**Calculated values of mean nearest-neighbour distance, bulk modulus and shear modulus for a set of crystals that contain lead**

For this table we calculated the mean nearest-neighbour distance, bulk modulus and shear modulus of 8 crystals that contain lead, using PET-OMat-S as implemented in UPET. The mean atomic mass is not a calculated result. It follows directly from the formula.

```
crystal             structure  mean nearest-neighbour distance (Å)  bulk modulus (GPa)  shear modulus (GPa)  mean atomic mass (u)
MgPbAsP            I2_12_12_1                                2.608                  42                18.02                 84.35
Cd5PbS6                    Cm                                2.586                  48                11.74                 80.13
InCo3PbS2                R-3m                                2.321                  80                47.65                 80.42
Sc2SiPb                Pmn2_1                                2.777                  69                38.98                 81.30
CsPbBr3      cubic perovskite                                3.252                  18                 7.95                115.96
Sn2Pb6Se5S3                Pm                                2.945                  38                15.22                123.23
CdPbSeS                  Pmm2                                2.735                  29                15.26                107.66
Zr3Hf2Pb                P-6m2                                3.142                  93                43.89                139.64
```

Crystals with a higher shear modulus tend to have a higher bulk modulus as well, though not in every case. An example that goes the other way: the shear modulus of CdPbSeS (15.26 GPa) is higher than that of Cd5PbS6 (11.74 GPa), and still CdPbSeS has a lower bulk modulus, 29 GPa compared with 48 GPa. The shear modulus spans from 7.95 GPa for CsPbBr3 up to 47.65 GPa for InCo3PbS2.